Volumes per atom across crystals of space group Pmmm

This table gives calculated volumes per atom for 11 crystals of space group Pmmm. The calculations used PBE and were run in VASP. The mean atomic mass comes straight from the formula, not from the calculations.

| crystal | mean atomic mass (u) | volume per atom (Å³) |
|---|---|---|
| MnNi3 | 58 | 11.5 |
| Ti2CN | 30 | 9.9 |
| Fe2Ni5Cu | 59 | 11.3 |
| Hf2TiNbSi4 | 76 | 16.5 |
| NiS3 | 39 | 14.6 |
| Ti2SiGe | 49 | 15.5 |
| V8CrAlAu2 | 73 | 14.1 |
| PdRh | 105 | 14.7 |
| MnCuPd2 | 83 | 14.3 |
| FeNi2Pt3 | 126 | 13.6 |
| HfMoO4F2 | 47 | 15.8 |

The largest volume per atom belongs to Hf2TiNbSi4 (16.5 Å³), the smallest volume per atom to Ti2CN (9.9 Å³). Knowing the volume per atom of a crystal in this table says little about its mean atomic mass.